Listed here are 8 crystals of space group P6_3/mmc that contain arsenic with their mean nearest-neighbour distance and density. All values were calculated with MACE-MPA-0 in MACE 0.3.16.

```
crystal  mean nearest-neighbour distance (Å)  density (g/cm³)
HfAs                                   2.684           10.534
MoAs                                   2.542            8.859
ZrAs                                   2.713            6.722
SrPdAs                                 2.786            6.216
GdAs                                   2.879            6.118
TiAs                                   2.611            5.792
CaAgAs                                 2.815            5.435
Rb3As                                  3.556            3.142
```

On the whole, the density runs against the mean nearest-neighbour distance, with a larger mean nearest-neighbour distance usually accompanied by a lower density. This does not hold for ZrAs and TiAs. The mean nearest-neighbour distance of ZrAs is larger (2.713 Å against 2.611 Å), while its density is higher (6.722 g/cm³ against 5.792 g/cm³).

Among these crystals, the largest mean nearest-neighbour distance belongs to Rb3As, at 3.556 Å, and the smallest to MoAs, at 2.542 Å. HfAs and ZrAs have nearly the same mean nearest-neighbour distance (2.684 Å and 2.713 Å) but clearly different values of density (10.534 g/cm³ and 6.722 g/cm³). The mean nearest-neighbour distance shows no steady trend along TiAs 2.611 Å, ZrAs 2.713 Å, HfAs 2.684 Å, where a single element is replaced by the next one down its group.